Data set: maximum atomic spin moments of crystals of three elements

We calculate the maximum atomic spin moments of 6 crystals of three elements with PBE+U, running GPAW 26.7.0 with local orbitals, and collect the results in this table. A prior relaxation with PBEsol provides the crystal structures for these calculations. The formula alone fixes the mean atomic mass, so this column is not a calculated result.

\begin{tabular}{lrr}
\hline
crystal & mean atomic mass (u) & max. spin moment of an atom (μB) \\
\hline
NbV3O8 (C222) & 31.14 & 1.41 \\
ZnCoO2 (Cm) & 39.08 & 2.52 \\
Li2FeS3 (C2/m) & 27.65 & 3.50 \\
Li2FeSe3 (C2/m) & 51.11 & 3.51 \\
Li2FeO3 (C2/m) & 19.62 & 3.63 \\
MnSnO3 (R-3) & 44.33 & 4.52 \\
\hline
\end{tabular}

At 4.52 μB, the maximum atomic spin moment of MnSnO3 is the largest in the table. NbV3O8 sits at the other end with 1.41 μB. Knowing the mean atomic mass of a crystal here tells little about its maximum atomic spin moment. The series Li2FeO3 3.63 μB, Li2FeS3 3.50 μB, Li2FeSe3 3.51 μB, in which one element descends its group, shows no consistent rise or fall in the maximum atomic spin moment.